Calculations with MACE-MPA-0 in MACE gave the mean nearest-neighbour distance and estimated Vickers hardness of 8 crystals of space group I-4 that contain phosphorus, which are listed in the table.

\begin{tabular}{lrr}
\hline
crystal & mean nearest-neighbour distance (Å) & estimated Vickers hardness (GPa) \\
\hline
Ga5SbP4 & 2.414 & 6.4 \\
Al4SbAs2P & 2.448 & 5.3 \\
In4SbAs2P & 2.654 & 3.0 \\
Al5SbP4 & 2.407 & 6.4 \\
AlGa4P5 & 2.383 & 6.3 \\
In5SbP4 & 2.609 & 3.8 \\
Ga4InP5 & 2.407 & 6.1 \\
Ga4InSb4P & 2.562 & 3.9 \\
\hline
\end{tabular}

The mean nearest-neighbour distance mostly fell as the estimated Vickers hardness rose across the table. An exception appeared between Ga5SbP4 and AlGa4P5. The estimated Vickers hardness was 6.4 GPa for Ga5SbP4 and 6.3 GPa for AlGa4P5, but the mean nearest-neighbour distance was 2.414 Å and 2.383 Å, so the mean nearest-neighbour distance of Ga5SbP4 was larger. In4SbAs2P had the largest mean nearest-neighbour distance, at 2.654 Å, and AlGa4P5 the smallest, at 2.383 Å.